Below are the ionisation energy, band gap and electron affinity of 11 films that contain oxygen. Every value was computed with RPBE using SIESTA 5.4.2. The geometries used here come from an earlier relaxation with PBEsol.

```
crystal,crystal structure,film,ionisation energy (eV),band gap (eV),electron affinity (eV)
Ga2O3(100),C2/m,17.9 Å,6.853,2.329,4.5
NbVO5(010),Cm,5.6 Å,6.199,1.795,4.4
Nb2O5(100),C2/m,19.3 Å,5.393,1.063,4.3
PbSO3(010),P2_1/m,8.0 Å,5.731,2.614,3.1
Al2O3(10-11),R-3c,5.9 Å,8.143,5.062,3.1
HfTiO4(100),C2/m,5.0 Å,5.565,2.721,2.8
ZrO2(100),P4_2/nmc,3.6 Å,5.763,3.536,2.2
Mg4ZnO5(001),Immm,22.4 Å,4.115,2.058,2.1
HfO2(001),rutile,11.2 Å,5.058,3.645,1.4
NaScO2(11-20),R-3m,7.9 Å,3.951,3.199,0.8
LaLuY2O6(11-20),P3m1,5.5 Å,3.633,3.071,0.6
```

- There is a general tendency here: where the electron affinity is larger, the ionisation energy is usually higher as well.
- This does not hold for Nb2O5(100) and ZrO2(100). The electron affinity of Nb2O5(100) is larger (4.3 eV against 2.2 eV), but its ionisation energy of 5.393 eV is lower than the 5.763 eV of ZrO2(100).
- Of all the entries, Al2O3(10-11) comes out with the highest ionisation energy (8.143 eV) and LaLuY2O6(11-20) with the lowest ionisation energy (3.633 eV).